The formation energy, density and mean nearest-neighbour distance of 9 crystals that contain hafnium follow. They were calculated with VASP, using mBEEF.

| crystal | formation energy (eV/atom) | density (g/cm³) | mean nearest-neighbour distance (Å) |
|---|---|---|---|
| Hf3B2 (P4/mbm) | -0.4373 | 13.11 | 2.2555 |
| ZrHf3N4 (P4/mmm) | -1.8290 | 12.38 | 2.2399 |
| Hf2Nb4C3 (C2/m) | -0.5986 | 9.77 | 2.1748 |
| HfTi5Sn4 (P4/m) | -0.3186 | 7.60 | 2.7605 |
| HfTi5Ge4 (P4/m) | -0.6810 | 7.23 | 2.6001 |
| ZrHfTi2Si4 (Pm) | -0.7643 | 6.28 | 2.5111 |
| HfTi5Si4 (P4/m) | -0.7101 | 5.71 | 2.5132 |
| MgSc2HfO6 (R3) | -3.6420 | 5.55 | 2.0503 |
| HfSiO4 (F-43m) | -3.3894 | 3.33 | 1.6636 |

- There is a positive tendency. Where the formation energy is higher, the mean nearest-neighbour distance is mostly larger too.
- An exception: Hf2Nb4C3 has a higher formation energy than ZrHfTi2Si4 (-0.5986 eV/atom against -0.7643 eV/atom). Its mean nearest-neighbour distance is smaller all the same (2.1748 Å against 2.5111 Å).
- The formation energy increases step by step in HfTi5Si4 -0.7101 eV/atom, HfTi5Ge4 -0.6810 eV/atom, HfTi5Sn4 -0.3186 eV/atom. Only one element changes, down the group.
- The mean formation energy is -0.6185 eV/atom for the 4 crystals that contain titanium, and -1.9793 eV/atom for the rest.